The table below lists the ionisation energy, band gap and electron affinity of 17 films that contain tellurium, all calculated with r2SCAN in VASP. Before these calculations, the structures had been relaxed with PBE, which is another method.

<table>
<tr><th>crystal</th><th>crystal structure</th><th>film</th><th>ionisation energy (eV)</th><th>band gap (eV)</th><th>electron affinity (eV)</th></tr>
<tr><td>MgTe(11-20)</td><td>wurtzite</td><td>4.6 Å</td><td>6.257</td><td>3.499</td><td>2.8</td></tr>
<tr><td>CdTe(11-20)</td><td>wurtzite</td><td>11.6 Å</td><td>5.648</td><td>1.832</td><td>3.8</td></tr>
<tr><td>Ge2TeS(010)</td><td>Cm</td><td>6.0 Å</td><td>5.157</td><td>0.937</td><td>4.2</td></tr>
<tr><td>GeTe(11-20)</td><td>R3m</td><td>10.6 Å</td><td>4.991</td><td>0.781</td><td>4.2</td></tr>
<tr><td>Zn3TeSe2(10-10)</td><td>–</td><td>10 Å, Te at the surface</td><td>5.149</td><td>1.508</td><td>3.6</td></tr>
<tr><td>Cs2TeCl6(111)</td><td>Fm-3m</td><td>18.7 Å</td><td>6.310</td><td>3.036</td><td>3.3</td></tr>
<tr><td>ZnTe(11-20)</td><td>wurtzite</td><td>10.9 Å</td><td>5.573</td><td>2.349</td><td>3.2</td></tr>
<tr><td>Cd5Te4S(11-20)</td><td>R3m</td><td>9.2 Å</td><td>5.689</td><td>1.750</td><td>3.9</td></tr>
<tr><td>SnPbTeS(010)</td><td>Cm</td><td>4.4 Å</td><td>4.893</td><td>1.504</td><td>3.4</td></tr>
<tr><td>Sb4Te5Se(010)</td><td>C2/m</td><td>8.5 Å</td><td>5.096</td><td>1.020</td><td>4.1</td></tr>
<tr><td>Hg2TeSe(11-20)</td><td>P3m1</td><td>9.1 Å</td><td>5.519</td><td>0.949</td><td>4.6</td></tr>
<tr><td>AgInTe2(100)</td><td>P-42_1m</td><td>7.3 Å</td><td>5.334</td><td>1.009</td><td>4.3</td></tr>
<tr><td>Pb3TeSeS(11-20)</td><td>P3m1</td><td>6.6 Å</td><td>4.779</td><td>0.859</td><td>3.9</td></tr>
<tr><td>PbTe(001)</td><td>rock salt</td><td>16.4 Å</td><td>4.790</td><td>1.170</td><td>3.6</td></tr>
<tr><td>HfGeTe4(110)</td><td>Cmc2_1</td><td>7.7 Å</td><td>4.938</td><td>0.585</td><td>4.4</td></tr>
<tr><td>TlAgTe(010)</td><td>Pnma</td><td>9.9 Å</td><td>4.901</td><td>1.530</td><td>3.4</td></tr>
<tr><td>Pd2TeSe3(100)</td><td>P2_1</td><td>18.2 Å</td><td>4.908</td><td>0.565</td><td>4.3</td></tr>
</table>

There is a general tendency for the electron affinity to be smaller where the band gap is larger, with some exceptions. It doesn't hold for CdTe(11-20) and SnPbTeS(010). With 1.832 eV against 1.504 eV, CdTe(11-20) has the larger band gap of the two, yet its electron affinity (3.8 eV) is larger than that of SnPbTeS(010) (3.4 eV). The mean band gap is 0.768 eV among the 3 crystals that contain germanium and 1.613 eV among the remaining ones. The largest band gap here belongs to MgTe(11-20), at 3.499 eV. The smallest band gap belongs to Pd2TeSe3(100), at 0.565 eV.